# Formation energy and band gap across a set of crystals that contain fluorine

Using GPAW at the PBEsol level, we computed the formation energy and band gap of 11 crystals that contain fluorine. The table collects these results. The mean atomic mass in the table is not a result of the calculations. It follows from the formula alone.

| crystal | formation energy (eV/atom) | mean atomic mass (u) | band gap (eV) |
|---|---|---|---|
| In2PF (P4/nmm) | -0.7632 | 70 | 0.0 |
| MoTeN3F3 (Cm) | -0.8037 | 40 | 0.9 |
| In4N3F3 (C2) | -0.8975 | 56 | 0.0 |
| NbTeF2 (P4/mmm) | -1.7648 | 65 | 0.0 |
| K2PdF6 (Fm-3m) | -2.0990 | 33 | 2.2 |
| Be3NF3 (Pm-3m) | -2.1135 | 14 | 6.5 |
| K2CuBiF6 (P4/mmm) | -2.1526 | 46 | 0.0 |
| MnFeF6 (R-3) | -2.1856 | 28 | 0.0 |
| K2MgCl2F2 (I4/mmm) | -2.4550 | 30 | 5.0 |
| Cs2SnPbF6 (P4/mmm) | -2.4617 | 71 | 1.8 |
| Zr2HfMoF12 (R-3m) | -3.0202 | 43 | 0.0 |

Sorting the crystals by formation energy does not bring any order into the mean atomic mass. The 3 crystals that contain nitrogen have a mean formation energy of -1.2716 eV/atom, the others one of -2.1128 eV/atom. Keep in mind that these calculations say nothing about whether every one of these crystals can actually be made. Some are known only from calculations.